**Crystals of space group P-3m1 that contain bismuth and their calculated density, formation energy and lattice parameter a**

The table gives the density, formation energy and lattice parameter a calculated for 6 crystals of space group P-3m1 that contain bismuth. The calculations were performed with MACE at the MACE-MPA-0+D3(BJ) level. Unlike the other columns, the mean atomic mass is determined by the composition alone and was not calculated.

| crystal | density (g/cm³) | mean atomic mass (u) | formation energy (eV/atom) | a (Å) |
|---|---|---|---|---|
| LaAl2BiO6 | 6.3 | 50 | -2.7316 | 3.61 |
| LaIn2BiO6 | 7.2 | 67 | -2.1592 | 3.80 |
| Bi4P2Se3 | 7.8 | 126 | -0.1937 | 4.15 |
| Bi4As2Se3 | 8.2 | 136 | -0.2277 | 4.20 |
| Bi4Sb2Se3 | 8.2 | 146 | -0.1960 | 4.32 |
| Mg3Bi2 | 5.9 | 98 | -0.1924 | 4.65 |

The smallest lattice parameter a is obtained for LaAl2BiO6, with 3.61 Å, and the largest for Mg3Bi2, with 4.65 Å. Crystals with a larger lattice parameter a tend to have a higher formation energy as well. This tendency does not hold for Bi4As2Se3 and Bi4P2Se3. Although Bi4As2Se3 has the larger lattice parameter a of the two (4.20 Å against 4.15 Å), its formation energy, -0.2277 eV/atom, is lower than that of Bi4P2Se3, -0.1937 eV/atom. The lattice parameter a rises consistently along the series Bi4P2Se3 4.15 Å, Bi4As2Se3 4.20 Å, Bi4Sb2Se3 4.32 Å, in which one element is exchanged for the one below it in the same group.